For 7 crystals of space group R-3m, the minimum direct gap, density, formation energy and mean nearest-neighbour distance given below were obtained from r2SCAN calculations performed with the unnamed plane-wave code.

\begin{tabular}{lrrrr}
\hline
crystal & minimum direct gap (eV) & density (g/cm³) & formation energy (eV/atom) & mean nearest-neighbour distance (Å) \\
\hline
MgS2 & 1.4 & 2.4 & -1.025 & 2.26 \\
NaBiO2 & 1.9 & 7.3 & -1.359 & 2.44 \\
K4PdPt & 1.0 & 3.4 & 0.030 & 3.28 \\
Cs2Pb2O3 & 1.6 & 6.3 & -1.384 & 2.47 \\
NbAuN2 & 0.4 & 9.9 & -0.477 & 2.06 \\
NbAgN2 & 1.2 & 7.1 & -0.491 & 2.09 \\
NbCuN2 & 0.8 & 6.2 & -0.582 & 1.90 \\
\hline
\end{tabular}

- The data indicate an inverse tendency: where the formation energy is higher, the minimum direct gap is mostly smaller.
- An exception is NaBiO2: its formation energy (-1.359 eV/atom) is higher than that of Cs2Pb2O3 (-1.384 eV/atom), yet its minimum direct gap (1.9 eV) is larger than that of Cs2Pb2O3 (1.6 eV).
- The largest minimum direct gap in the table is that of NaBiO2, at 1.9 eV, whereas NbAuN2, at 0.4 eV, has the smallest.